The values of maximum atomic spin moments in this table are calculated, not measured. They come from r2SCAN runs in VASP for 7 crystals that contain lithium. Structures were relaxed beforehand with PBE+U. Unlike the other columns, the mean atomic mass follows directly from the formula.

| crystal | max. spin moment of an atom (μB) | mean atomic mass (u) |
|---|---|---|
| Cs2Li3FeO4 (Ibam) | 3.90 | 41 |
| LiVCdO4 (P4_322) | 0.00 | 33 |
| LiYFeF6 (Cc) | 3.71 | 30 |
| Li4CoTeO6 (C2) | 2.66 | 26 |
| LiMgCr3O7 (P2_1/m) | 2.71 | 25 |
| LiFeF3 (Cmc2_1) | 3.69 | 24 |
| Li4VMnO6 (C2/c) | 2.92 | 19 |

- The largest maximum atomic spin moment here is 3.90 μB, for Cs2Li3FeO4. The smallest is 0.00 μB, for LiVCdO4.
- Knowing the maximum atomic spin moment of a crystal in this table says little about its mean atomic mass.
- Split the table into the 3 crystals that contain iron and the rest. The mean maximum atomic spin moment is 3.77 μB for the first group and 2.07 μB for the second.